Crystals that contain cobalt: density of states near the Fermi level, net spin moment per atom and formation energy from calculation

This table gathers density of states near the Fermi level, net spin moment per atom and formation energy for 8 crystals that contain cobalt. All of them came from PBE calculations run in VASP.

```json
[
  {"crystal": "TaCo3Rh3W", "structure": "P-4m2", "DOS within 0.2 eV of the Fermi level (states/eV per atom)": 0.8, "net moment per atom (μB)": 0.1, "formation energy (eV/atom)": -0.277},
  {"crystal": "Hf4Co3Ni", "structure": "Im-3m", "DOS within 0.2 eV of the Fermi level (states/eV per atom)": 0.9, "net moment per atom (μB)": 0.3, "formation energy (eV/atom)": -0.402},
  {"crystal": "Hf2CoPt3Si4", "structure": "C222", "DOS within 0.2 eV of the Fermi level (states/eV per atom)": 0.5, "net moment per atom (μB)": 0.1, "formation energy (eV/atom)": -0.741},
  {"crystal": "ZrCoH3", "structure": "Cmcm", "DOS within 0.2 eV of the Fermi level (states/eV per atom)": 0.4, "net moment per atom (μB)": 0.2, "formation energy (eV/atom)": -0.410},
  {"crystal": "CoMoSi4", "structure": "Cmmm", "DOS within 0.2 eV of the Fermi level (states/eV per atom)": 0.6, "net moment per atom (μB)": 0.2, "formation energy (eV/atom)": -0.183},
  {"crystal": "Zn2Co6BN", "structure": "P4/mmm", "DOS within 0.2 eV of the Fermi level (states/eV per atom)": 0.9, "net moment per atom (μB)": 0.3, "formation energy (eV/atom)": -0.059},
  {"crystal": "LaCo2BO6", "structure": "R32", "DOS within 0.2 eV of the Fermi level (states/eV per atom)": 0.8, "net moment per atom (μB)": 0.5, "formation energy (eV/atom)": -1.624},
  {"crystal": "Co4Ni2Rh", "structure": "R3m", "DOS within 0.2 eV of the Fermi level (states/eV per atom)": 1.3, "net moment per atom (μB)": 1.2, "formation energy (eV/atom)": 0.051}
]
```

Where the net spin moment per atom was larger, the density of states near the Fermi level was usually higher too. The tendency did not hold for ZrCoH3 and TaCo3Rh3W. Although ZrCoH3 had the larger net spin moment per atom, 0.2 μB against 0.1 μB, its density of states near the Fermi level was lower (0.4 states/eV per atom against 0.8 states/eV per atom). No crystal in the table exceeded the density of states near the Fermi level of Co4Ni2Rh, which came to 1.3 states/eV per atom, and none fell below the 0.4 states/eV per atom of ZrCoH3. Whether every one of these crystals could be made was not something the calculations could answer. Some were known only on paper.